Using SevenNet at the SevenNet-0 level, we calculated the outward shift of the neighbours, maximum shift of a host atom and defect formation energy of 7 calcium vacancies. The table summarizes the results.

| crystal | crystal structure | defect | mean outward shift of neighbours (Å) | max. shift of a host atom (Å) | defect formation energy (eV) |
|---|---|---|---|---|---|
| SrCaTi2O6 | I-42m | Ca vacancy, cell of 39 atoms | 0.199 | 0.2 | 7.6 |
| Ca2NF | R-3m | Ca vacancy, cell of 27 atoms | 0.249 | 0.3 | 4.1 |
| Ca4Te3Se | Pm-3m | Ca vacancy (next to 6 Te), cell of 31 atoms | 0.016 | 0.0 | 3.8 |
| CaNi2Si2 | I4/mmm | Ca vacancy, cell of 24 atoms | -0.001 | 0.0 | 2.9 |
| CaMnSi | P4/nmm | Ca vacancy, cell of 23 atoms | -0.006 | 0.1 | 1.7 |
| CaAg | Cmcm | Ca vacancy, cell of 23 atoms | 0.060 | 0.1 | 1.6 |
| CaSi2 | P4_332 | Ca vacancy, cell of 23 atoms | -0.024 | 0.3 | 0.6 |

A larger outward shift of the neighbours mostly goes with a higher defect formation energy. The trend does not hold for the Ca vacancy in CaAg and the Ca vacancy in CaNi2Si2. Although the outward shift of the neighbours of the Ca vacancy in CaAg is larger (0.060 Å versus -0.001 Å), its defect formation energy, 1.6 eV, is lower than that of the Ca vacancy in CaNi2Si2, 2.9 eV. The Ca vacancy in Ca2NF has the largest outward shift of the neighbours in the table at 0.249 Å, while the Ca vacancy in CaSi2 has the smallest at -0.024 Å.